## Calculated values of maximum gap near the Fermi level and distance to the site's neighbours across point defects in crystals that contain germanium

Using GPAW at the MS2 level, we calculated the maximum gap near the Fermi level and distance to the site's neighbours of 6 point defects in crystals that contain germanium. The results are tabulated below.

```
crystal,crystal structure,defect,max. gap near the Fermi level (eV),mean distance to neighbours (Å)
SiGe7,P3m1,3.57% Ga,0.279,2.428
Si3Ge4Sn,Amm2,"25% Sb, +2.4% biaxial strain in the (001) plane",0.342,2.665
GeSe,–,"25% Tl, sheet",0.504,2.876
PtGeO3,Cc,25% Ga,0.622,2.019
Si2GeC3,P3m1,"Ga-doped, cell of 24 atoms",0.830,2.059
SiGeO4,Cmmm,"25% Ga, −2.25% biaxial strain in the (001) plane",4.026,1.925
```

At 2.876 Å, the distance to the site's neighbours of GeSe with 25% Tl is the largest in the set. At the other end, SiGeO4 with 25% Ga has a distance to the site's neighbours of 1.925 Å. The distance to the site's neighbours and the maximum gap near the Fermi level broadly move in opposite directions: crystals with a larger distance to the site's neighbours mostly show a smaller maximum gap near the Fermi level. GeSe with 25% Tl and SiGe7 with 3.57% Ga go against this tendency. GeSe with 25% Tl has the larger distance to the site's neighbours (2.876 Å against 2.428 Å), yet its maximum gap near the Fermi level is larger (0.504 eV against 0.279 eV).